### Table of maximum atomic spin moments for crystals of space group I4/mmm

The table below lists the maximum atomic spin moments of 16 crystals of space group I4/mmm, as calculated with WC in SIESTA. The crystal structures had been relaxed with PBEsol before these calculations. Unlike the other columns, the mean atomic mass is not calculated but taken from the formula.

```
crystal       mean atomic mass (u)  max. spin moment of an atom (μB)
Al3Fe2                        38.5                             0.202
LaCo2As2                      81.3                             0.790
Sr2MnO4                       42.0                             2.538
CoNi3                         58.8                             1.675
AlFe7                         52.2                             2.282
FeN                           34.9                             2.280
BaCo2As2                      81.0                             0.335
Sr2VO4                        41.5                             0.719
Ba4CoCuHg2O8                  75.1                             1.549
SrCo2P2                       53.5                             0.315
Sr2MnS4                       51.2                             2.892
FeNi2                         57.7                             2.646
MnGaNi2                       60.5                             3.319
Sr2RuS2O2                     53.2                             1.183
BaCrSb2                      108.2                             3.519
CrN                           33.0                             2.270
```

Knowing the maximum atomic spin moment of a crystal in this table does not allow a reliable estimate of its mean atomic mass. The maximum atomic spin moment ranges from 0.202 μB for Al3Fe2 to 3.519 μB for BaCrSb2.